# Density and mean nearest-neighbour distance of crystals that contain silicon

For 12 crystals that contain silicon, the density and mean nearest-neighbour distance given below were obtained from SevenNet-0 calculations performed with SevenNet. The values of the mean atomic mass derive from the formula of each crystal, not from the calculations.

```json
[
  {"crystal": "Cd2SiSnN4", "structure": "Pc", "mean atomic mass (u)": 53, "density (g/cm³)": 6.27, "mean nearest-neighbour distance (Å)": 1.9720},
  {"crystal": "Si3Ge", "structure": "P2/m", "mean atomic mass (u)": 39, "density (g/cm³)": 3.08, "mean nearest-neighbour distance (Å)": 2.3791},
  {"crystal": "Co3RuSi8", "structure": "R-3m", "mean atomic mass (u)": 42, "density (g/cm³)": 5.18, "mean nearest-neighbour distance (Å)": 2.3227},
  {"crystal": "SnSiO4", "structure": "Cmmm", "mean atomic mass (u)": 35, "density (g/cm³)": 5.70, "mean nearest-neighbour distance (Å)": 1.8582},
  {"crystal": "Si3SnC4", "structure": "R3m", "mean atomic mass (u)": 31, "density (g/cm³)": 4.15, "mean nearest-neighbour distance (Å)": 1.8260},
  {"crystal": "SiGe", "structure": "P-3m1", "mean atomic mass (u)": 50, "density (g/cm³)": 3.80, "mean nearest-neighbour distance (Å)": 2.4130},
  {"crystal": "In6IrSi2O8", "structure": "Fm-3m", "mean atomic mass (u)": 63, "density (g/cm³)": 6.65, "mean nearest-neighbour distance (Å)": 2.0013},
  {"crystal": "WMoSi4", "structure": "P2", "mean atomic mass (u)": 65, "density (g/cm³)": 7.98, "mean nearest-neighbour distance (Å)": 2.5501},
  {"crystal": "Ni4Pt4Si7Ge", "structure": "Pm", "mean atomic mass (u)": 80, "density (g/cm³)": 9.50, "mean nearest-neighbour distance (Å)": 2.3648},
  {"crystal": "SiGePb4", "structure": "P4/mmm", "mean atomic mass (u)": 155, "density (g/cm³)": 8.40, "mean nearest-neighbour distance (Å)": 3.0880},
  {"crystal": "Si11Sn", "structure": "C222", "mean atomic mass (u)": 36, "density (g/cm³)": 3.61, "mean nearest-neighbour distance (Å)": 2.4954},
  {"crystal": "Li4Mg2SiGeO8", "structure": "Pm", "mean atomic mass (u)": 19, "density (g/cm³)": 2.91, "mean nearest-neighbour distance (Å)": 1.8146}
]
```

The density is highest for Ni4Pt4Si7Ge (9.50 g/cm³) and lowest for Li4Mg2SiGeO8 (2.91 g/cm³). Crystals with a higher density tend to have a higher mean atomic mass as well.

An exception is SnSiO4: its density (5.70 g/cm³) is higher than that of SiGe (3.80 g/cm³), yet its mean atomic mass (35 u) is lower than that of SiGe (50 u). That SiGe is less dense than SnSiO4 while having heavier atoms is explained by the volume per atom, which is 21.977 Å³ for SiGe against 10.236 Å³ for SnSiO4. Because density is the mean atomic mass over the volume per atom, the larger volume fully accounts for the result. Calculations of this kind do not establish whether all of these crystals can be made, and some of them exist only on paper.